## Band gap and effective hole mass computed for crystals of space group I-42d

Below are calculated values of the band gap and effective hole mass for 8 crystals of space group I-42d, obtained with PBE in GPAW. The geometries used here come from earlier relaxations with PBEsol.

<table>
<tr><th>crystal</th><th>band gap (eV)</th><th>hole mass (mₑ)</th></tr>
<tr><td>SiO2</td><td>6.651</td><td>3.271</td></tr>
<tr><td>ScInN2</td><td>1.907</td><td>1.657</td></tr>
<tr><td>RbInS2</td><td>1.962</td><td>0.804</td></tr>
<tr><td>MgGeP2</td><td>1.426</td><td>0.279</td></tr>
<tr><td>ZnSiP2</td><td>1.283</td><td>0.270</td></tr>
<tr><td>ZnGeP2</td><td>1.181</td><td>0.194</td></tr>
<tr><td>CdGeP2</td><td>0.892</td><td>0.158</td></tr>
<tr><td>ZnSiAs2</td><td>1.173</td><td>0.153</td></tr>
</table>

The band gap is largest for SiO2 (6.651 eV) and smallest for CdGeP2 (0.892 eV). The effective hole mass and the band gap broadly rise together: a larger effective hole mass usually comes with a larger band gap. ScInN2 and RbInS2 run against this tendency. Although the effective hole mass of ScInN2 is larger, 1.657 mₑ as against 0.804 mₑ, its band gap (1.907 eV) is smaller than that of RbInS2 (1.962 eV). The mean band gap is 1.196 eV among the 4 crystals that contain phosphorus and 2.923 eV among those that do not.